# A table of volume per atom, formation energy, band gap on the k-point mesh and net spin moment per atom for crystals that contain tin

For 9 crystals that contain tin, the volume per atom, formation energy, band gap on the k-point mesh and net spin moment per atom given below were calculated with PBE+U, using VASP. A gap below 0.1 eV counts as zero.

| crystal | structure | volume per atom (Å³) | formation energy (eV/atom) | gap on the k-point mesh (eV) | net moment per atom (μB) |
|---|---|---|---|---|---|
| Co2SnPO7 | Cm | 12.5 | -1.924 | 0.00 | 0.000 |
| NaVSnO4 | Pmc2_1 | 12.2 | -2.224 | 1.74 | 0.000 |
| Sr5CoSn3O12 | Cm | 14.8 | -2.582 | 1.77 | 0.143 |
| NiSnSbF7 | Cmcm | 14.9 | -2.138 | 0.00 | 0.188 |
| V3SnO7 | P2_1/m | 12.2 | -2.291 | 0.84 | 0.273 |
| CsMnSn3O8 | Pc | 14.3 | -2.064 | 0.78 | 0.308 |
| RbMnSn3O8 | Cm | 13.9 | -2.064 | 0.00 | 0.308 |
| Mn3Ag2SnO8 | Cmc2_1 | 12.4 | -1.537 | 0.17 | 0.786 |
| Gd3Al5SnO14 | P321 | 12.3 | -3.406 | 3.74 | 0.913 |

For Mn3Ag2SnO8 the formation energy is -1.537 eV/atom. No crystal in the table goes above that. For Gd3Al5SnO14 it is -3.406 eV/atom, and none goes below. A rough rule holds in this set. A higher formation energy tends to come with a smaller band gap on the k-point mesh. Treat it as a tendency only. The trend does not hold for every pair. Compare Mn3Ag2SnO8 with NiSnSbF7. The formation energy of Mn3Ag2SnO8 is -1.537 eV/atom, that of NiSnSbF7 is -2.138 eV/atom. But the band gap on the k-point mesh of Mn3Ag2SnO8 is larger, at 0.17 eV against 0.00 eV.